For 14 niobium-doped crystals, density of states near the Fermi level and substitution energy were computed at the HSE06 level using the unnamed plane-wave code and are summarized in the table.

```
crystal,crystal structure,defect,DOS within 0.4 eV of the Fermi level (states/eV per atom),substitution energy (eV)
VIr3,Cu3Au type,"Nb-doped, cell of 32 atoms",0.34,-0.57
TaPd3,I4/mmm,"Nb-doped, cell of 36 atoms",0.29,0.26
HfB2,P6/mmm,"Nb-doped, cell of 24 atoms",0.12,0.82
Zr5Si3,P6_3/mcm,"Nb-doped, cell of 32 atoms",0.38,0.02
Ti2Pd,I4/mmm,"Nb-doped, cell of 27 atoms",0.51,0.52
VO2,Pnma,"Nb-doped, cell of 24 atoms",0.00,-1.23
ScInCu,P6_3/mmc,"Nb-doped, cell of 36 atoms",0.44,1.21
TaMoN,P4/nmm,"Nb-doped, cell of 24 atoms",0.22,-0.05
TaAl4Ir5,P4/mmm,"Nb-doped, cell of 40 atoms",0.15,0.06
Sc7P3,P6_3mc,"Nb-doped, cell of 40 atoms",0.53,-0.02
YZrN2,R-3m,"Nb-doped, cell of 28 atoms",0.18,1.67
Zr5C3N2,R-3m,"Nb-doped, cell of 30 atoms",0.21,1.28
ZrHfSn,P-62m,"Nb-doped, cell of 27 atoms",0.39,0.35
Ti2In5,P4/mbm,"Nb-doped, cell of 28 atoms",0.45,0.06
```

The highest density of states near the Fermi level is found for Nb-doped Sc7P3, the lowest density of states near the Fermi level for Nb-doped VO2. Within this table, density of states near the Fermi level does not follow substitution energy in any evident way.

Only neutral defects are considered. Atoms added or removed are taken from or returned to the pure elements.